For 8 crystals that contain arsenic, the table gives the elastic constant C33 and transverse speed of sound that the chgnet package yields at the CHGNet 0.3.0 level.

| crystal | C33 (GPa) | transverse speed of sound (km/s) |
|---|---|---|
| NbAs (I4_1md) | 164 | 1.96 |
| Fe3AsO7 (R3m) | 146 | 2.65 |
| MgBe2As2 (P-3m1) | 119 | 1.79 |
| AlAs (wurtzite) | 100 | 1.83 |
| GaAlAs2 (P-4m2) | 59 | 1.55 |
| InAs (wurtzite) | 46 | 0.99 |
| BaCd2As2 (P-3m1) | 38 | 0.84 |
| Na3As (P6_3/mmc) | 38 | 1.54 |

At 2.65 km/s, the transverse speed of sound of Fe3AsO7 exceeds that of every other crystal here, and at 0.84 km/s, the transverse speed of sound of BaCd2As2 falls below all the rest. Crystals with a higher transverse speed of sound mostly have a higher elastic constant C33 as well. An exception is Fe3AsO7, whose transverse speed of sound of 2.65 km/s is higher than that of NbAs (1.96 km/s), while its elastic constant C33, 146 GPa, is lower than that of NbAs, 164 GPa.